Crystals of space group R3: volume per atom and density

The table lists the volume per atom and density of 12 crystals of space group R3, calculated with r2SCAN+D3(BJ) in the unnamed code.

```
crystal       volume per atom (Å³)  density (g/cm³)
Al2GaInO6                      9.7              5.7
YV3O6                         10.7              5.2
MgTiZnSnO6                    10.7              5.4
AlGaIn2O6                     10.7              6.5
TiZn2SnO6                     10.8              6.1
NaLiNb2O6                     11.3              4.6
GaIn3O6                       11.8              7.2
Zn6Se5S                       21.8              5.2
Al3GaIn4Se12                  22.8              5.7
Zr3Se5S                       25.1              5.1
Cd6Se5S                       27.8              5.5
Hg6Se5S                       28.5              7.9
```

Comparing the density with the volume per atom across the table reveals no clear pattern. Density equals the mean atomic mass divided by the volume per atom. With the mass in u and the volume in Å³, multiplying by 1.6605 gives the density in g/cm³.

The highest density belongs to Hg6Se5S, at 7.9 g/cm³, while NaLiNb2O6 has the lowest, at 4.6 g/cm³. Although MgTiZnSnO6 and Cd6Se5S are close in density (5.4 g/cm³ against 5.5 g/cm³), their volumes per atom are clearly apart: 10.7 Å³ for MgTiZnSnO6 and 27.8 Å³ for Cd6Se5S. For Zn6Se5S 5.2 g/cm³, Cd6Se5S 5.5 g/cm³, Hg6Se5S 7.9 g/cm³, one element goes down its group from crystal to crystal, and each step raises the density.